### Calculated band gaps of crystals that contain potassium

We report here the band gaps of 11 crystals that contain potassium, as calculated at the rSCAN level in Quantum ESPRESSO 7.5. The structures were not relaxed in this step but had already been optimised with r2SCAN. The mean atomic mass is not a calculated quantity but follows directly from the chemical formula.

```
crystal	band gap (eV)	mean atomic mass (u)
KSrCl3 (P4/mbm)	5.3	46.6
K2Sr8Si3S5 (Fmm2)	0.0	56.9
RbKSr2Cl6 (Cmmm)	5.4	51.3
KAuH2S2 (Pm)	1.4	50.4
RbKCd2F6 (Fm-3m)	3.8	46.3
KIO3 (R3m)	2.9	42.8
KBaI3 (P4/mbm)	3.8	111.4
KNbO3 (R3m)	2.7	36.0
KSrI3 (P4/mbm)	4.0	101.5
RbKMg2F6 (Fm-3m)	8.3	28.7
CsKCl2 (Cmcm)	5.1	60.7
```

At 8.3 eV, the band gap of RbKMg2F6 is the largest in the set. The smallest value, 0.0 eV, belongs to K2Sr8Si3S5. The data show no consistent trend linking the mean atomic mass to the band gap. Crystals that contain rubidium, of which there are 3, show a mean band gap of 5.8 eV, against 3.1 eV for the rest of the table.